## Shear modulus and elastic constant C33 for a set of crystals that contain nickel: calculated values

For 13 crystals that contain nickel, the shear modulus and elastic constant C33 were calculated with SevenNet-l3i5 using SevenNet. The results are collected in the following table.

\begin{tabular}{lrr}
\hline
crystal & shear modulus (GPa) & C33 (GPa) \\
\hline
Al3NiAg (P3m1) & 38 & 157.13 \\
Al2Co3Ni3 (P-6m2) & 53 & 313.94 \\
Zr6NiGe2 (P-62m) & 37 & 138.63 \\
Sr3Fe2NiO6 (P4/mmm) & 48 & 142.74 \\
NiRu5 (P-3m1) & 79 & 442.20 \\
Zr2GaNi8Ag (R3m) & 52 & 288.08 \\
Cr3NiPb4 (P-3m1) & 17 & 88.97 \\
Fe2CoNi (I4/mmm) & 73 & 167.74 \\
CoNiPt2Si8 (R3m) & 20 & 209.60 \\
In2NiPdSn4 (P-3m1) & 12 & 91.14 \\
BaCoNiAs2 (I-4m2) & 20 & 69.46 \\
CrNi4 (I4/m) & 83 & 286.56 \\
Sr2Ni2O5 (P4/mmm) & 45 & 147.63 \\
\hline
\end{tabular}

In general, the elastic constant C33 is higher where the shear modulus is higher, with some exceptions. The tendency does not hold for Sr3Fe2NiO6 and CoNiPt2Si8: with 48 GPa the shear modulus of Sr3Fe2NiO6 is higher than the 20 GPa of CoNiPt2Si8, while the elastic constant C33 of Sr3Fe2NiO6, 142.74 GPa, is lower than that of CoNiPt2Si8, 209.60 GPa. The tendency likewise fails for Fe2CoNi relative to Zr2GaNi8Ag. With values of 73 GPa and 52 GPa, the shear modulus of Fe2CoNi is higher, whereas its elastic constant C33 (167.74 GPa) is lower than that of Zr2GaNi8Ag (288.08 GPa). The highest elastic constant C33 in the table belongs to NiRu5 (442.20 GPa), the lowest to BaCoNiAs2 (69.46 GPa).

Calculations of this kind do not establish whether all of these crystals can be synthesised, and some of them exist only on paper.